Using the unnamed code with HSE06, the electron affinity, mean nearest-neighbour distance and ionisation energy were computed for 10 films with (110) faces that contain oxygen. The table below summarises the results.

<table>
<tr><th>crystal</th><th>crystal structure</th><th>film</th><th>electron affinity (eV)</th><th>mean nearest-neighbour distance (Å)</th><th>ionisation energy (eV)</th></tr>
<tr><td>Ba4P2O(110)</td><td>Cmce</td><td>9.7 Å</td><td>1.3</td><td>2.78</td><td>2.740</td></tr>
<tr><td>Sr2SnO4(110)</td><td>Cmce</td><td>5.2 Å</td><td>1.7</td><td>2.11</td><td>5.329</td></tr>
<tr><td>MgVO3(110)</td><td>Cmcm</td><td>9.3 Å</td><td>2.2</td><td>1.77</td><td>5.791</td></tr>
<tr><td>LaNbO4(110)</td><td>C2/c</td><td>9.8 Å</td><td>0.9</td><td>1.94</td><td>6.161</td></tr>
<tr><td>NiMoO4(110)</td><td>Cmcm</td><td>9.4 Å</td><td>3.3</td><td>1.79</td><td>6.323</td></tr>
<tr><td>HfO2(110)</td><td>P2_1/c</td><td>10.8 Å</td><td>1.5</td><td>2.03</td><td>6.817</td></tr>
<tr><td>Bi2SeO6(110)</td><td>Ccce</td><td>5.3 Å</td><td>2.8</td><td>1.85</td><td>7.151</td></tr>
<tr><td>Co2As2O7(110)</td><td>C2/m</td><td>5.0 Å</td><td>4.1</td><td>1.74</td><td>7.880</td></tr>
<tr><td>Mg2V2O7(110)</td><td>C2/m</td><td>5.0 Å</td><td>4.1</td><td>1.75</td><td>8.606</td></tr>
<tr><td>ZnMoO4(110)</td><td>P2/c</td><td>3.6 Å</td><td>3.8</td><td>1.77</td><td>8.708</td></tr>
</table>

The table showed a tendency for the electron affinity to be smaller in crystals where the mean nearest-neighbour distance was larger. Compared with LaNbO4(110), Sr2SnO4(110) had a larger mean nearest-neighbour distance, 2.11 Å against 1.94 Å, and yet a larger electron affinity, 1.7 eV against 0.9 eV, contrary to the tendency.